This log entry collects the lattice parameters a of 6 crystals of space group P3, calculated at the GFN1-xTB level in tblite 0.8.0. The mean atomic mass is not a calculated result but follows directly from the formula.

```
crystal  mean atomic mass (u)   a (Å)
Ge7Sn5                   91.8  7.3665
Si5Ge7                   54.1  6.9660
Si3Sn                    50.7  7.0675
Si9Sn2C                  41.8  6.7503
Si3Ge                    39.2  6.8908
Si9SnC2                  33.0  6.4096
```

- Of all entries, Ge7Sn5 comes out with the largest lattice parameter a (7.3665 Å) and Si9SnC2 with the smallest lattice parameter a (6.4096 Å).
- As a rule, though with exceptions, the lattice parameter a is larger in crystals whose mean atomic mass is higher.
- An exception is Si5Ge7 against Si3Sn. Its mean atomic mass is higher (54.1 u against 50.7 u), yet its lattice parameter a is smaller (6.9660 Å against 7.0675 Å).
- Among the 3 crystals that contain germanium, the mean lattice parameter a comes to 7.0744 Å, while the others have a mean of 6.7425 Å.